All c-axis product of resistivity and mean free path, maximum zone-centre phonon frequency without LO shift, density of states near the Fermi level and c-axis Drude plasma energy values for the 6 crystals that contain silicon below were calculated in VASP 6.6.1 at the PBE level.

| crystal | c-axis product of resistivity and mean free path (×10⁻¹⁶ Ω m²) | max. phonon at Γ, no LO shift (cm⁻¹) | DOS within 0.2 eV of the Fermi level (states/eV per atom) | c-axis Drude plasma energy (eV) |
|---|---|---|---|---|
| HfPtRuSi2 (I-4m2) | 9.702 | 557.85 | 0.365 | 5.90 |
| TaNbSi (P3m1) | 17.451 | 413.97 | 0.491 | 4.13 |
| ZrVSi2 (R-3m) | 14.913 | 387.95 | 0.842 | 3.50 |
| Ru2SiGe (P4/mmm) | 18.109 | 268.13 | 0.171 | 5.22 |
| Sc2Si2B (I4/mmm) | 10.970 | 915.98 | 0.563 | 4.97 |
| WSi (WC type) | 13.922 | 394.49 | 0.333 | 4.40 |

Of all the crystals in the table, Sc2Si2B shows the highest maximum zone-centre phonon frequency without LO shift (915.98 cm⁻¹) and Ru2SiGe the lowest (268.13 cm⁻¹). The maximum zone-centre phonon frequency without LO shift and the c-axis product of resistivity and mean free path tend to move in opposite directions: where the maximum zone-centre phonon frequency without LO shift is higher, the c-axis product of resistivity and mean free path is mostly smaller. TaNbSi and ZrVSi2 go against this: TaNbSi has the higher maximum zone-centre phonon frequency without LO shift of the two (413.97 cm⁻¹ against 387.95 cm⁻¹), yet its c-axis product of resistivity and mean free path is larger (17.451 ×10⁻¹⁶ Ω m² against 14.913 ×10⁻¹⁶ Ω m²).